# Computed density, volume per atom and density of states near the Fermi level, crystals of space group I4/mmm that contain platinum

For 14 crystals of space group I4/mmm that contain platinum, the table gives the density, volume per atom and density of states near the Fermi level as calculated with LDA in VASP. We take the mean atomic mass from the formula, not from the calculations.

| crystal | density (g/cm³) | volume per atom (Å³) | mean atomic mass (u) | DOS within 0.2 eV of the Fermi level (states/eV per atom) |
|---|---|---|---|---|
| Au3Pt | 20.185 | 16.165 | 196.5 | 0.33 |
| Pt2Si | 15.291 | 15.140 | 139.4 | 0.25 |
| LiPt8 | 20.124 | 14.373 | 174.2 | 0.99 |
| Pd3Pt | 14.912 | 14.318 | 128.6 | 1.97 |
| Pt5Rh3 | 18.726 | 14.234 | 160.5 | 1.71 |
| VPt3 | 18.611 | 14.191 | 159.0 | 1.00 |
| CuPt3 | 19.251 | 13.991 | 162.2 | 1.21 |
| PtRh3 | 15.356 | 13.620 | 126.0 | 1.41 |
| CuPt2 | 18.463 | 13.602 | 151.2 | 1.20 |
| AlCuPt2 | 14.903 | 13.390 | 120.2 | 0.24 |
| Fe3Pd4Pt | 12.326 | 13.275 | 98.5 | 0.87 |
| Ni2Pt | 14.677 | 11.784 | 104.2 | 1.72 |
| Fe3Co4Pt | 11.176 | 11.113 | 74.8 | 0.92 |
| Fe3Ni4Pt | 11.258 | 11.014 | 74.7 | 0.91 |

Crystals with a higher mean atomic mass mostly have a larger volume per atom as well. Compare CuPt3 with Pt2Si: CuPt3 has the higher mean atomic mass, 162.2 u against 139.4 u, while its volume per atom of 13.991 Å³ is smaller than the 15.140 Å³ of Pt2Si. A further case is VPt3, which has a higher mean atomic mass than Pd3Pt (159.0 u and 128.6 u) but a volume per atom that is smaller than the one for Pd3Pt (14.191 Å³ versus 14.318 Å³). The table places Au3Pt at one end of the volume per atom range, with 16.165 Å³, and Fe3Ni4Pt at the other, with 11.014 Å³. On average, the volume per atom comes to 11.801 Å³ for the 3 crystals that contain iron and to 14.073 Å³ for the rest.

LDA typically underestimates volumes slightly, so the densities it gives are slightly too high.